Crystals that contain niobium: Debye temperature, Poisson's ratio, formation energy and minimum optical phonon frequency

This file covers 8 crystals that contain niobium. Their Debye temperature, Poisson's ratio, formation energy and minimum optical phonon frequency are results of calculations with PET-MAD-S 1.6 in UPET 0.3.1, not measured values.

```
crystal           elastic Debye temperature (K)  Poisson's ratio  formation energy (eV/atom)  min. optical phonon at Γ (cm⁻¹)
Zr4HfNbN6 (Cm)                              548            0.267                      -1.831                              101
Ti2NbVN4 (Cmmm)                             699            0.298                      -1.575                             -204
Ta2NbN3 (P-6m2)                             618            0.184                      -1.358                              120
HfTa2NbC4 (Cm)                              523            0.240                      -0.841                               89
TaNbAsN (Cm)                                499            0.229                      -0.808                              126
HfNbAlC (P-3m1)                             491            0.195                      -0.693                               71
NbMo2 (I4/mmm)                              373            0.298                      -0.080                              161
Nb3AgPtW3 (Pmmm)                            286            0.357                       0.082                               53
```

A higher Debye temperature goes, for most of the crystals, with a lower formation energy. One case that departs from this is Ti2NbVN4, whose Debye temperature of 699 K exceeds the 548 K of Zr4HfNbN6, while its formation energy of -1.575 eV/atom is higher than the -1.831 eV/atom of Zr4HfNbN6. Averaged over the 4 crystals that contain nitrogen, the formation energy is -1.393 eV/atom, while the remaining crystals average -0.383 eV/atom. Of the crystals listed, Nb3AgPtW3 has the highest formation energy (0.082 eV/atom) and Zr4HfNbN6 the lowest (-1.831 eV/atom). A negative value in the phonon frequency column represents an imaginary frequency. Its presence shows that the structure is not stable in this form.